For 11 crystals that contain zirconium, the table gives the minimum direct gap, density and volume per atom. These are calculated values, obtained with r2SCAN in the unnamed plane-wave code. We include the mean atomic mass for reference. It comes from the chemical formula, not from the calculations.

| crystal | mean atomic mass (u) | minimum direct gap (eV) | density (g/cm³) | volume per atom (Å³) |
|---|---|---|---|---|
| ZrHf2O6 (P-3m1) | 60.47 | 4.2 | 9.253 | 10.85 |
| ZrTi2Pb3O9 (Pm) | 63.50 | 2.6 | 7.782 | 13.55 |
| Ba2ZrSnO6 (P4/mmm) | 58.06 | 3.3 | 6.653 | 14.49 |
| ZrGeO4 (P4/nbm) | 37.98 | 4.2 | 6.103 | 10.33 |
| BaZrO3 (I4/mcm) | 55.31 | 3.7 | 6.178 | 14.87 |
| CaZr2PbO6 (Pmm2) | 52.57 | 3.8 | 6.065 | 14.39 |
| ZrHfTi2O8 (I-4m2) | 41.12 | 4.0 | 5.586 | 12.22 |
| ZrSnPb2O6 (Pmm2) | 72.03 | 3.0 | 8.437 | 14.18 |
| CaZrAl2O6 (P4/mmm) | 28.13 | 2.9 | 4.804 | 9.72 |
| ZrHf2SnO8 (Pmm2) | 57.91 | 3.2 | 8.539 | 11.26 |
| ZrHf3O8 (P-42m) | 62.89 | 5.1 | 9.369 | 11.15 |

The density is highest for ZrHf3O8, at 9.369 g/cm³, and lowest for CaZrAl2O6, at 4.804 g/cm³. If we compare two crystals, the one with the higher density will in most cases also have the higher mean atomic mass.

ZrHf2O6 and ZrTi2Pb3O9 go against the tendency. Although the density of ZrHf2O6 is higher (9.253 g/cm³ versus 7.782 g/cm³), its mean atomic mass is lower than that of ZrTi2Pb3O9 (60.47 u versus 63.50 u). Density is mean atomic mass over volume per atom. In ZrTi2Pb3O9 the atoms are heavier than in ZrHf2O6, but they are also spread out more, 13.55 Å³ versus 10.85 Å³ per atom, and that is what makes ZrTi2Pb3O9 the less dense crystal. Of the crystals in the table, 4 contain hafnium. Their mean density is 8.187 g/cm³, while that of the others is 6.575 g/cm³.